**Maximum atomic spin moment and density of states near the Fermi level in a set of point defects in crystals that contain iron**

What follows is a table of maximum atomic spin moment and density of states near the Fermi level for 16 point defects in crystals that contain iron, computed with r2SCAN in the unnamed plane-wave code. Before these runs, all structures were relaxed with PBE.

```
crystal	crystal structure	defect	max. spin moment of an atom (μB)	DOS within 0.4 eV of the Fermi level (states/eV per atom)
MnIn2FeO6	P-6m2	25% Sn	3.8	0.17
FeRuBi2O6	R3	Pt-doped, cell of 40 atoms	3.7	0.30
FeCuSeO	P3m1	25% Cl	3.5	0.49
MnFe2Ge	R-3m	Mn vacancy, cell of 31 atoms	3.3	0.85
FeSb3	Im-3	Fe-on-Sb antisite, cell of 32 atoms	3.2	0.55
Fe6Co5Ni	Pmmm	20% Zn	3.1	0.64
Fe3Co5Pt2	P4/mmm	8.33% Ga	3.1	0.54
FeNi2	I4/mmm	Pt-doped, cell of 27 atoms	3.1	0.78
Fe2Ni	I4/mmm	Fe vacancy, cell of 26 atoms	3.0	0.67
MnFe6Co	P4/mmm	Ir-doped, cell of 32 atoms	3.0	0.73
Fe4Co	I4/m	O interstitial, cell of 26 atoms	2.9	0.44
Fe5Co2	Fmmm	12.5% Zn	2.9	0.55
TiFeB2	Pmn2_1	B vacancy (9-fold site), cell of 31 atoms	2.1	0.41
ScTaFeCo	P4mm	Co-on-Ta antisite, cell of 32 atoms	2.1	0.59
AlFe6AsN2	I-42m	Al-on-Fe antisite (13-fold site), cell of 40 atoms	2.0	0.68
Ti2FeCo	P4/mmm	25% Mn	1.3	0.47
```

Of all entries, MnIn2FeO6 with 25% Sn shows the largest maximum atomic spin moment, 3.8 μB, and Ti2FeCo with 25% Mn the smallest, 1.3 μB. Comparing maximum atomic spin moment with density of states near the Fermi level across the table, I don't see a clear pattern.